## Calculated band gaps of crystals of space group C2 that contain oxygen

For 9 crystals of space group C2 that contain oxygen, band gaps were calculated with HSE06 using VASP 6.6.1. The results are given below. Prior to these calculations, all structures had been relaxed with r2SCAN. Mean atomic mass is given for reference and is fixed by the formula of each crystal.

| crystal | band gap (eV) | mean atomic mass (u) |
|---|---|---|
| Cu5Ag3O4 | 1.655 | 59 |
| BaCa3Pd2O6 | 2.180 | 47 |
| Li3Cu5O4 | 2.779 | 34 |
| TiWO5 | 3.436 | 45 |
| V2Pb3O8 | 4.044 | 65 |
| Nb2Pb3O8 | 4.161 | 72 |
| Ta2Pb3O8 | 4.179 | 85 |
| YScTa2O8 | 5.441 | 52 |
| TiSi2O6 | 6.072 | 22 |

Of all entries, TiSi2O6 shows the largest band gap (6.072 eV) and Cu5Ag3O4 the smallest (1.655 eV). Sorting the entries by band gap does not produce any clear trend in mean atomic mass. Along the series V2Pb3O8 4.044 eV, Nb2Pb3O8 4.161 eV, Ta2Pb3O8 4.179 eV, where one element moves down its group, the band gap rises at each step.